# Calculated lattice parameter c and mean nearest-neighbour distance for crystals of space group P-31m

Each row of the table is one of 9 crystals of space group P-31m, and the columns give the lattice parameter c and mean nearest-neighbour distance. These numbers were not measured but calculated, with optB88-vdW in SIESTA 5.4.2.

```json
[
  {"crystal": "W2N", "c (Å)": 4.86, "mean nearest-neighbour distance (Å)": 2.0861},
  {"crystal": "Nb2C", "c (Å)": 4.96, "mean nearest-neighbour distance (Å)": 2.1958},
  {"crystal": "Nb2N", "c (Å)": 5.00, "mean nearest-neighbour distance (Å)": 2.1694},
  {"crystal": "Pt2SnS6", "c (Å)": 5.65, "mean nearest-neighbour distance (Å)": 2.4569},
  {"crystal": "ZrTiCl6", "c (Å)": 5.92, "mean nearest-neighbour distance (Å)": 2.4666},
  {"crystal": "ZrHfCl6", "c (Å)": 6.02, "mean nearest-neighbour distance (Å)": 2.5304},
  {"crystal": "ZrHf2Se6", "c (Å)": 6.21, "mean nearest-neighbour distance (Å)": 2.6928},
  {"crystal": "ZrGeCl6", "c (Å)": 6.77, "mean nearest-neighbour distance (Å)": 2.5221},
  {"crystal": "ZrSnCl6", "c (Å)": 7.18, "mean nearest-neighbour distance (Å)": 2.5442}
]
```

Of all the crystals in the table, ZrSnCl6 has the largest lattice parameter c, at 7.18 Å, and W2N has the smallest lattice parameter c, at 4.86 Å. In this table, a larger mean nearest-neighbour distance mostly comes with a larger lattice parameter c. We should read this as a tendency, since not every pair of crystals follows it. We can see an exception when we compare Nb2C with Nb2N. Nb2C has the larger mean nearest-neighbour distance (2.1958 Å against 2.1694 Å), and yet its lattice parameter c of 4.96 Å is smaller than the 5.00 Å of Nb2N. It helps to compare groups. Among the 5 crystals that contain zirconium, the lattice parameter c averages 6.42 Å, whereas the remaining crystals average 5.12 Å.